The following table contains calculated minimum direct gap and ionisation energy for 7 sheets that contain cadmium. The calculations were done with LDA in SIESTA 5.4.2.

\begin{tabular}{lrrr}
\hline
crystal & form & minimum direct gap (eV) & ionisation energy (eV) \\
\hline
CdCl2 & parallel, Cl over a deeper Cl & 3.88 & 7.9 \\
Zn3CdCl8 & single layer & 4.62 & 7.9 \\
CdPb5O6 & single layer & 2.45 & 4.5 \\
CdI2 & turned 180°, I over a deeper I & 2.48 & 6.3 \\
Zn3CdBr8 & single layer & 3.58 & 6.9 \\
CdH2O2 & single layer & 2.37 & 4.4 \\
CdF2 & parallel, F over Cd & 3.54 & 8.8 \\
\hline
\end{tabular}

Looking at the ionisation energies and minimum direct gaps together, a higher ionisation energy is mostly accompanied by a larger minimum direct gap. The tendency does not hold for CdF2 and CdCl2. The ionisation energy of CdF2 is higher (8.8 eV, against 7.9 eV for CdCl2). Its minimum direct gap is smaller (3.54 eV, against 3.88 eV). Of the crystals in the table, Zn3CdCl8 has the largest minimum direct gap (4.62 eV) and CdH2O2 the smallest (2.37 eV).